## Table of formation energy, density, density of states near the Fermi level and volume per atom for crystals of space group Pm

The table lists the formation energy, density, density of states near the Fermi level and volume per atom of 15 crystals of space group Pm, calculated with PBEsol in VASP 6.6.1.

| crystal | formation energy (eV/atom) | density (g/cm³) | DOS within 0.2 eV of the Fermi level (states/eV per atom) | volume per atom (Å³) |
|---|---|---|---|---|
| HfTiNb2Si4 | -0.760 | 7.10 | 0.48 | 15.34 |
| AlSb3As3P | -0.004 | 5.85 | 0.20 | 23.00 |
| Hf2TiVSi4 | -0.716 | 7.70 | 0.49 | 15.32 |
| ZrTiV2Si4 | -0.629 | 5.07 | 0.67 | 14.45 |
| NiCu5Sn2 | -0.062 | 9.41 | 0.34 | 13.54 |
| Y2GaBP4 | -0.697 | 4.06 | 0.14 | 19.56 |
| MgMn2CdO4 | -1.537 | 4.79 | 0.12 | 13.47 |
| ZrHfV2Si4 | -0.682 | 6.73 | 0.66 | 14.92 |
| TiNiSiGe | -0.456 | 6.18 | 0.60 | 13.93 |
| NiCu4AgBi2 | 0.127 | 10.82 | 0.40 | 16.09 |
| Cd3Ni3Se4 | -0.210 | 7.10 | 0.49 | 19.39 |
| PdPt3Si2Ge2 | -0.617 | 11.98 | 0.25 | 15.48 |
| CuAg5Sn2 | -0.018 | 9.98 | 0.26 | 17.48 |
| Ti2CoPdSi4 | -0.544 | 5.43 | 0.37 | 14.28 |
| Ni3WSi3Ge | -0.320 | 8.33 | 0.41 | 12.88 |

Of all entries, ZrTiV2Si4 has the highest density of states near the Fermi level, at 0.67 states/eV per atom, and MgMn2CdO4 the lowest, at 0.12 states/eV per atom. Here volume per atom and density of states near the Fermi level vary without a clear connection.

The list may include crystals that cannot be made. Such calculations do not decide this, and some entries exist only on paper.